Maximum atomic spin moment, defect formation energy and maximum gap near the Fermi level of arsenic vacancies

The table below lists the maximum atomic spin moment, defect formation energy and maximum gap near the Fermi level of 6 arsenic vacancies, calculated with PBEsol in Quantum ESPRESSO 7.5.

| crystal | crystal structure | defect | max. spin moment of an atom (μB) | defect formation energy (eV) | max. gap near the Fermi level (eV) |
|---|---|---|---|---|---|
| Al3GaAs2P2 | Pm | As vacancy (next to 4 Al), cell of 31 atoms | 0.049 | 3.854 | 0.38 |
| AlInAsP | Pmm2 | As vacancy, cell of 31 atoms | 0.055 | 2.925 | 0.31 |
| B2SbAs | R3m | As vacancy, cell of 27 atoms | 0.147 | 5.637 | 0.33 |
| Al2AsP | R3m | As vacancy, +1.2% biaxial strain in the (0001) plane, cell of 27 atoms | 0.085 | 4.099 | 1.41 |
| AlGaAsP | R3m | As vacancy, cell of 27 atoms | 0.132 | 3.429 | 0.89 |
| BAsO4 | I-4 | As vacancy, cell of 29 atoms | 0.157 | 8.138 | 2.21 |

The maximum atomic spin moment and the defect formation energy tend to rise together: where the maximum atomic spin moment is larger, the defect formation energy is usually higher too. Compare the As vacancy in AlInAsP and the As vacancy in Al3GaAs2P2: the maximum atomic spin moment is 0.055 μB for the As vacancy in AlInAsP and 0.049 μB for the As vacancy in Al3GaAs2P2, so the As vacancy in AlInAsP has the larger maximum atomic spin moment. Its defect formation energy, however, is lower: 2.925 eV against 3.854 eV. The maximum atomic spin moment is largest for the As vacancy in BAsO4 and smallest for the As vacancy in Al3GaAs2P2, at 0.157 μB and 0.049 μB respectively.

The defects are neutral, and their energies refer to atoms exchanged with the pure elements.